## Table of maximum zone-centre phonon frequency without LO shift, shear modulus and elastic constant C44 for crystals that contain rubidium

The following table gives maximum zone-centre phonon frequency without LO shift, shear modulus and elastic constant C44 for 15 crystals that contain rubidium. The values were obtained with PET-MAD-S 1.6, as implemented in UPET.

```json
[
  {"crystal": "Rb2AgBiCl6 (P4/mmm)", "max. phonon at Γ, no LO shift (cm⁻¹)": 249.9, "shear modulus (GPa)": 8, "C44 (GPa)": 4},
  {"crystal": "RbMgInP2 (P-4m2)", "max. phonon at Γ, no LO shift (cm⁻¹)": 321.5, "shear modulus (GPa)": 11, "C44 (GPa)": 4},
  {"crystal": "Rb2CdPbBr6 (P4/mmm)", "max. phonon at Γ, no LO shift (cm⁻¹)": 171.9, "shear modulus (GPa)": 10, "C44 (GPa)": 5},
  {"crystal": "Cs3Rb2Cl5 (P4/mmm)", "max. phonon at Γ, no LO shift (cm⁻¹)": 168.7, "shear modulus (GPa)": 10, "C44 (GPa)": 6},
  {"crystal": "CsRbClF (P4/mmm)", "max. phonon at Γ, no LO shift (cm⁻¹)": 173.7, "shear modulus (GPa)": 9, "C44 (GPa)": 6},
  {"crystal": "Cs2RbBiH6 (Fm-3m)", "max. phonon at Γ, no LO shift (cm⁻¹)": 1223.2, "shear modulus (GPa)": 10, "C44 (GPa)": 7},
  {"crystal": "Rb4PBr (P-6m2)", "max. phonon at Γ, no LO shift (cm⁻¹)": 153.3, "shear modulus (GPa)": 5, "C44 (GPa)": 8},
  {"crystal": "Cs3RbBr4 (Im-3m)", "max. phonon at Γ, no LO shift (cm⁻¹)": 90.8, "shear modulus (GPa)": 10, "C44 (GPa)": 8},
  {"crystal": "Rb2NaBiF6 (P4/mmm)", "max. phonon at Γ, no LO shift (cm⁻¹)": 449.9, "shear modulus (GPa)": 19, "C44 (GPa)": 9},
  {"crystal": "Rb2CuBiF6 (P4/mmm)", "max. phonon at Γ, no LO shift (cm⁻¹)": 380.2, "shear modulus (GPa)": 19, "C44 (GPa)": 12},
  {"crystal": "RbLiAu2 (P4/mmm)", "max. phonon at Γ, no LO shift (cm⁻¹)": 300.6, "shear modulus (GPa)": 12, "C44 (GPa)": 14},
  {"crystal": "RbSr2AsI2 (P-6m2)", "max. phonon at Γ, no LO shift (cm⁻¹)": 167.6, "shear modulus (GPa)": 10, "C44 (GPa)": 14},
  {"crystal": "Rb2AgPdF6 (I4/mmm)", "max. phonon at Γ, no LO shift (cm⁻¹)": 463.2, "shear modulus (GPa)": 20, "C44 (GPa)": 14},
  {"crystal": "Rb2CaZnF6 (P4/mmm)", "max. phonon at Γ, no LO shift (cm⁻¹)": 489.6, "shear modulus (GPa)": 32, "C44 (GPa)": 26},
  {"crystal": "RbWN2F (P4/mmm)", "max. phonon at Γ, no LO shift (cm⁻¹)": 497.0, "shear modulus (GPa)": 114, "C44 (GPa)": 88}
]
```

Crystals with a higher maximum zone-centre phonon frequency without LO shift mostly have a higher shear modulus as well. The tendency fails for Cs2RbBiH6 and Rb2CuBiF6. Although Cs2RbBiH6 has the higher maximum zone-centre phonon frequency without LO shift, 1223.2 cm⁻¹ against 380.2 cm⁻¹, its shear modulus of 10 GPa is lower than the 19 GPa of Rb2CuBiF6. The highest maximum zone-centre phonon frequency without LO shift belongs to Cs2RbBiH6 (1223.2 cm⁻¹). The lowest belongs to Cs3RbBr4 (90.8 cm⁻¹).